FLEUR MaX-R8.1 calculations at the WC level supplied the band gaps of the 9 crystals that contain chlorine collected here. The structures themselves come from an earlier relaxation with PBEsol. Unlike the other columns, the mean atomic mass comes straight from the formula rather than from the calculations.

| crystal | structure | mean atomic mass (u) | band gap (eV) |
|---|---|---|---|
| Ca2PCl | P3m1 | 37 | 1.87 |
| Na2BrCl | P4/mmm | 40 | 4.48 |
| K2SnCl6 | Fm-3m | 46 | 2.34 |
| Cu3TeS3Cl | R3m | 56 | 0.72 |
| NiAgPCl | R3m | 58 | 0.00 |
| Cs2ScAgCl6 | P-3m1 | 63 | 2.78 |
| Cs2TeCl6 | Fm-3m | 67 | 2.60 |
| LaBi2ClO4 | P4/mmm | 82 | 1.16 |
| CsCl | CsCl type | 84 | 5.24 |

NiAgPCl has the smallest band gap in the set, 0.00 eV, while that of CsCl is the largest, at 5.24 eV. No clear link between mean atomic mass and band gap emerges from these rows. The 3 crystals that contain caesium have a mean band gap of 3.54 eV, against 1.76 eV for the rest.